### A computational survey of density of states near the Fermi level and substitution energy in boron-doped crystals

This table lists 13 boron-doped crystals together with their density of states near the Fermi level and substitution energy, each computed with PBEsol as implemented in VASP.

```
crystal	crystal structure	defect	DOS within 0.4 eV of the Fermi level (states/eV per atom)	substitution energy (eV)
HfMoN2	P-6m2	B-doped, cell of 36 atoms	0.25	1.5
TiN	I4/mmm	B-doped, −1% biaxial strain in the (001) plane, cell of 32 atoms	0.38	2.9
Al4Ag3	I4/mmm	B-doped, cell of 35 atoms	0.33	2.0
Si2Ge3Sn	P3m1	B-doped, cell of 24 atoms	0.10	0.9
NbVC2	P-6m2	B-doped, cell of 36 atoms	0.72	0.0
Hf2TlC	P6_3/mmc	B-doped, cell of 32 atoms	0.31	1.1
NbO	Pm-3m	B-doped, cell of 24 atoms	0.34	6.1
Si11Pb	P3m1	B-doped, cell of 48 atoms	0.09	0.5
MoSi3C4	P3m1	B-doped, cell of 32 atoms	0.24	1.6
Hf2Mo2CN	Cmmm	B-doped, cell of 24 atoms	0.60	2.6
ScTaCO	P-6m2	B-doped, cell of 32 atoms	0.23	1.3
WMoC2	Pmm2	B-doped, cell of 32 atoms	0.24	0.7
W2MoN3	P-6m2	B-doped, cell of 24 atoms	0.47	-1.0
```

The highest density of states near the Fermi level in the table belongs to B-doped NbVC2 (0.72 states/eV per atom), and the lowest to B-doped Si11Pb (0.09 states/eV per atom). For the crystals listed, knowledge of the density of states near the Fermi level gives little indication of the substitution energy. The 3 crystals that contain silicon have a mean density of states near the Fermi level of 0.14 states/eV per atom, compared with 0.39 states/eV per atom for the remainder. The defects considered are neutral, with formation energies referenced to exchange of atoms with the elemental phases.